## Worked example: the density of states near the Fermi level and distance to the site's neighbours of gallium-doped crystals

The following table gives calculated values for the density of states near the Fermi level and distance to the site's neighbours of 13 gallium-doped crystals. The calculations were carried out in the unnamed code with PBE.

```
crystal	crystal structure	defect	DOS within 0.4 eV of the Fermi level (states/eV per atom)	mean distance to neighbours (Å)
HgReO3	cubic perovskite	Ga-doped, cell of 40 atoms	0.508	2.015
TaSi4C5	P3m1	Ga-doped, cell of 70 atoms	0.199	2.047
Ni3Pd2Pt3Si4	Pm	Ga-doped, cell of 24 atoms	0.249	2.511
In3Ni2	P-3m1	Ga-doped, cell of 30 atoms	0.356	2.529
TiCoSi	P-62m	Ga-doped, cell of 27 atoms	0.732	2.543
GeSn	R-3m	Ga-doped, cell of 28 atoms	0.209	2.596
Al4CoAg	R-3m	Ga-doped, cell of 24 atoms	0.446	2.642
Ti7PtSi8	Pm	Ga-doped, cell of 32 atoms	0.580	2.650
CrWSi2Ge2	Amm2	Ga-doped, cell of 36 atoms	0.273	2.682
TiSiGe	F222	Ga-doped, cell of 36 atoms	0.399	2.741
Al4NiCuPt2	Amm2	Ga-doped, cell of 32 atoms	0.298	2.827
Al3In	R-3m	Ga-doped, −1.5% biaxial strain in the (111) plane, cell of 36 atoms	0.443	2.929
HfNbAlC	P-3m1	Ga-doped, cell of 32 atoms	0.347	3.069
```

Among these crystals, the density of states near the Fermi level is highest for Ga-doped TiCoSi and lowest for Ga-doped TaSi4C5, with values of 0.732 states/eV per atom and 0.199 states/eV per atom respectively. We find no clear connection between distance to the site's neighbours and density of states near the Fermi level among these crystals.